## Worked example with crystals that contain nitrogen and their maximum atomic spin moment, degree of spin polarisation near the Fermi level and density of states near the Fermi level

In this example we computed the maximum atomic spin moment, degree of spin polarisation near the Fermi level and density of states near the Fermi level of 18 crystals that contain nitrogen. Every calculation used r2SCAN and was run in the unnamed code. As a first step, done beforehand, the crystal structures had been relaxed with PBEsol.

```json
[
  {"crystal": "Fe2Mo2N", "structure": "P4/mmm", "max. spin moment of an atom (μB)": 1.7, "degree of spin polarisation (%)": 1.5, "DOS within 0.2 eV of the Fermi level (states/eV per atom)": 0.83},
  {"crystal": "Co2N3", "structure": "P-3m1", "max. spin moment of an atom (μB)": 1.5, "degree of spin polarisation (%)": 40.3, "DOS within 0.2 eV of the Fermi level (states/eV per atom)": 0.78},
  {"crystal": "Co3BN3", "structure": "P4/mmm", "max. spin moment of an atom (μB)": 2.2, "degree of spin polarisation (%)": 68.5, "DOS within 0.2 eV of the Fermi level (states/eV per atom)": 0.64},
  {"crystal": "Fe2Ni2N", "structure": "P4/mmm", "max. spin moment of an atom (μB)": 2.5, "degree of spin polarisation (%)": 63.0, "DOS within 0.2 eV of the Fermi level (states/eV per atom)": 0.62},
  {"crystal": "TaCrN2", "structure": "Cm", "max. spin moment of an atom (μB)": 2.4, "degree of spin polarisation (%)": 12.6, "DOS within 0.2 eV of the Fermi level (states/eV per atom)": 0.49},
  {"crystal": "Cd2Co3Ni3N2", "structure": "P-4m2", "max. spin moment of an atom (μB)": 1.4, "degree of spin polarisation (%)": 54.3, "DOS within 0.2 eV of the Fermi level (states/eV per atom)": 0.47},
  {"crystal": "Cd2Co3Ni3N2", "structure": "Pmmm", "max. spin moment of an atom (μB)": 1.4, "degree of spin polarisation (%)": 52.0, "DOS within 0.2 eV of the Fermi level (states/eV per atom)": 0.46},
  {"crystal": "Cd2Co3Ni3N2", "structure": "P4mm", "max. spin moment of an atom (μB)": 1.3, "degree of spin polarisation (%)": 27.7, "DOS within 0.2 eV of the Fermi level (states/eV per atom)": 0.45},
  {"crystal": "Mn3BN3", "structure": "P4/mmm", "max. spin moment of an atom (μB)": 3.2, "degree of spin polarisation (%)": 26.0, "DOS within 0.2 eV of the Fermi level (states/eV per atom)": 0.44},
  {"crystal": "Zr2Ti2VN5", "structure": "Imm2", "max. spin moment of an atom (μB)": 1.4, "degree of spin polarisation (%)": 11.2, "DOS within 0.2 eV of the Fermi level (states/eV per atom)": 0.42},
  {"crystal": "Hf3CrN4", "structure": "C2/m", "max. spin moment of an atom (μB)": 1.8, "degree of spin polarisation (%)": 3.4, "DOS within 0.2 eV of the Fermi level (states/eV per atom)": 0.38},
  {"crystal": "CrMo2Si2N5", "structure": "R3m", "max. spin moment of an atom (μB)": 2.3, "degree of spin polarisation (%)": 5.4, "DOS within 0.2 eV of the Fermi level (states/eV per atom)": 0.34},
  {"crystal": "Ta2Cr3CN4", "structure": "Amm2", "max. spin moment of an atom (μB)": 0.9, "degree of spin polarisation (%)": 50.2, "DOS within 0.2 eV of the Fermi level (states/eV per atom)": 0.31},
  {"crystal": "Na2MnN2", "structure": "P-3m1", "max. spin moment of an atom (μB)": 2.6, "degree of spin polarisation (%)": 35.1, "DOS within 0.2 eV of the Fermi level (states/eV per atom)": 0.27},
  {"crystal": "Fe2N3", "structure": "P-3m1", "max. spin moment of an atom (μB)": 2.5, "degree of spin polarisation (%)": 41.3, "DOS within 0.2 eV of the Fermi level (states/eV per atom)": 0.24},
  {"crystal": "HfTi2Cr2N5", "structure": "R3m", "max. spin moment of an atom (μB)": 2.3, "degree of spin polarisation (%)": 22.1, "DOS within 0.2 eV of the Fermi level (states/eV per atom)": 0.24},
  {"crystal": "RbAlCuN2", "structure": "P-4m2", "max. spin moment of an atom (μB)": 0.5, "degree of spin polarisation (%)": 24.7, "DOS within 0.2 eV of the Fermi level (states/eV per atom)": 0.13},
  {"crystal": "VNF", "structure": "Cmmm", "max. spin moment of an atom (μB)": 1.2, "degree of spin polarisation (%)": 100.0, "DOS within 0.2 eV of the Fermi level (states/eV per atom)": 0.13}
]
```

In this set of crystals, the maximum atomic spin moment told us little about the density of states near the Fermi level. We saw no clear pattern between them. Of all the crystals, Mn3BN3 had the largest maximum atomic spin moment (3.2 μB), while RbAlCuN2 had the smallest (0.5 μB).

Calculations like these did not tell us whether all of these crystals can actually be made. Some of them exist only on paper.